Calculated maximum zone-centre phonon frequency without LO shift and volume per atom of crystals that contain titanium

Here we look at 17 crystals that contain titanium. For each one, the table gives the maximum zone-centre phonon frequency without LO shift and volume per atom, calculated with r2SCAN+rVV10 using the unnamed code.

| crystal | max. phonon at Γ, no LO shift (cm⁻¹) | volume per atom (Å³) |
|---|---|---|
| Ti2CdPb (Pmmm) | 231.32 | 19.2 |
| TiAg (P4/nmm) | 306.83 | 16.9 |
| TiSnSe2S2 (P3m1) | 346.91 | 22.8 |
| Ti2TeSe2S (P3m1) | 346.92 | 22.7 |
| TiSnS4 (P2/m) | 360.41 | 21.4 |
| TiNbS4 (P-6m2) | 399.29 | 19.6 |
| Ti2Se2C (I4/mmm) | 534.72 | 19.4 |
| Ti2Te2C (I4/mmm) | 536.52 | 22.6 |
| TiS3 (P2_1/m) | 568.63 | 18.6 |
| Ti2CS2 (I4/mmm) | 569.03 | 17.7 |
| TiAlMoC (P-3m1) | 652.59 | 13.4 |
| La2TiPbO6 (R-3) | 661.28 | 14.7 |
| Ba3HfTi2O9 (P4mm) | 726.18 | 13.3 |
| Ti2CO2 (I4/mmm) | 749.52 | 12.6 |
| Ba2ZrTiO6 (P4mm) | 765.19 | 13.8 |
| MgTiO3 (R3c) | 800.50 | 10.1 |
| Sr2ZrTiO6 (Fm-3m) | 862.73 | 12.9 |

The volume per atom and the maximum zone-centre phonon frequency without LO shift tend to move in opposite directions: where the volume per atom is larger, the maximum zone-centre phonon frequency without LO shift is mostly lower. Ti2Te2C and TiAg go against this. With 22.6 Å³, Ti2Te2C has the larger volume per atom (for TiAg it is 16.9 Å³), but the maximum zone-centre phonon frequency without LO shift of Ti2Te2C, 536.52 cm⁻¹, is higher than that of TiAg, 306.83 cm⁻¹. Likewise, Ti2TeSe2S has a larger volume per atom than Ti2CdPb (22.7 Å³ and 19.2 Å³), and still its maximum zone-centre phonon frequency without LO shift (346.92 cm⁻¹) is higher than that of Ti2CdPb (231.32 cm⁻¹). Ti2CdPb and Ti2Se2C have nearly the same volume per atom (19.2 Å³ and 19.4 Å³), but clearly different values of the maximum zone-centre phonon frequency without LO shift: 231.32 cm⁻¹ and 534.72 cm⁻¹.

One caution: these calculations can't show whether every crystal here can be made. Some are only known on paper.